This table holds mean nearest-neighbour distance, density, band gap and formation energy for 19 crystals that contain gallium. The calculations used PBE+D4 as implemented in CP2K 2026.2.

\begin{tabular}{lrrrrr}
\hline
crystal & structure & mean nearest-neighbour distance (Å) & density (g/cm³) & band gap (eV) & formation energy (eV/atom) \\
\hline
Al3Ga3SbN5 & Cm & 1.97 & 5.0 & 0.000 & -0.568 \\
Ga3AsN2 & Imm2 & 2.04 & 5.9 & 0.000 & -0.287 \\
AlGa2As2N & I-4m2 & 2.25 & 4.9 & 0.000 & -0.210 \\
GaIn2As2N & I-4m2 & 2.36 & 5.8 & 0.000 & -0.041 \\
AlGa3As2P2 & Cm & 2.39 & 4.3 & 1.190 & -0.411 \\
AlGa2In3P6 & P31m & 2.41 & 4.2 & 0.953 & -0.313 \\
GaAs & zinc blende & 2.46 & 5.2 & 0.369 & -0.307 \\
GaInSeS & P3m1 & 2.51 & 4.9 & 0.667 & -0.579 \\
GaInSbP & Pm & 2.52 & 5.1 & 0.000 & -0.138 \\
GaIn2As2P & I-4m2 & 2.53 & 5.2 & 0.000 & -0.220 \\
GaIn6As5P2 & R3m & 2.57 & 5.2 & 0.000 & -0.194 \\
Ga5In2Sb5As2 & Cm & 2.60 & 5.5 & 0.000 & -0.109 \\
GaIn7As8 & Pm & 2.61 & 5.4 & 0.000 & -0.186 \\
GaIn2SbAs2 & I-4m2 & 2.62 & 5.5 & 0.000 & -0.126 \\
Al4GaSb5 & Imm2 & 2.66 & 4.5 & 0.973 & -0.103 \\
Al3GaInSb5 & Cm & 2.68 & 4.8 & 0.678 & -0.088 \\
GaTlTeSe & R3m & 2.68 & 6.7 & 0.000 & -0.207 \\
GaSb7As8 & Pm & 2.70 & 6.4 & 0.000 & -0.003 \\
GaIn4Sb5 & Imm2 & 2.77 & 5.6 & 0.000 & -0.056 \\
\hline
\end{tabular}

A larger mean nearest-neighbour distance tends to go with a higher formation energy. GaTlTeSe and GaIn2As2N break the trend. With 2.68 Å, the mean nearest-neighbour distance of GaTlTeSe is larger than the 2.36 Å of GaIn2As2N. The formation energy of GaTlTeSe is lower, though: -0.207 eV/atom against -0.041 eV/atom. GaInSeS and Ga3AsN2 are also an exception. GaInSeS has the larger mean nearest-neighbour distance (2.51 Å against 2.04 Å), but its formation energy is lower: -0.579 eV/atom against -0.287 eV/atom. The mean nearest-neighbour distance of GaIn2As2N is 2.36 Å, close to the 2.39 Å of AlGa3As2P2. Yet the formation energy is -0.041 eV/atom for GaIn2As2N and -0.411 eV/atom for AlGa3As2P2. The mean nearest-neighbour distance is largest for GaIn4Sb5, with 2.77 Å, and smallest for Al3Ga3SbN5, with 1.97 Å.